Calculated degree of spin polarisation near the Fermi level, maximum atomic spin moment and volume per atom of crystals of two elements

What follows are 6 crystals of two elements with their degree of spin polarisation near the Fermi level, maximum atomic spin moment and volume per atom. Every value comes from our own PBE calculations in Quantum ESPRESSO.

\begin{tabular}{lrrrr}
\hline
crystal & structure & degree of spin polarisation (\%) & max. spin moment of an atom (μB) & volume per atom (Å³) \\
\hline
Cr3S4 & C2/m & 17 & 2.9 & 16.9 \\
FePb & P2\_13 & 57 & 2.7 & 19.7 \\
Au7Mo & Im-3m & 27 & 2.5 & 18.1 \\
CoRu & P3m1 & 8 & 1.6 & 12.5 \\
Ni5Pd & P-6m2 & 82 & 0.8 & 11.8 \\
NiRh7 & Im-3m & 27 & 0.5 & 14.2 \\
\hline
\end{tabular}

- There is a rough trend in the table: a larger maximum atomic spin moment mostly comes with a larger volume per atom.
- Take Cr3S4 (maximum atomic spin moment 2.9 μB, volume per atom 16.9 Å³) and FePb (maximum atomic spin moment 2.7 μB, volume per atom 19.7 Å³). The first has the larger maximum atomic spin moment, but its volume per atom is smaller, which goes against the trend.
- The largest volume per atom belongs to FePb, with 19.7 Å³, and the smallest volume per atom to Ni5Pd, with 11.8 Å³.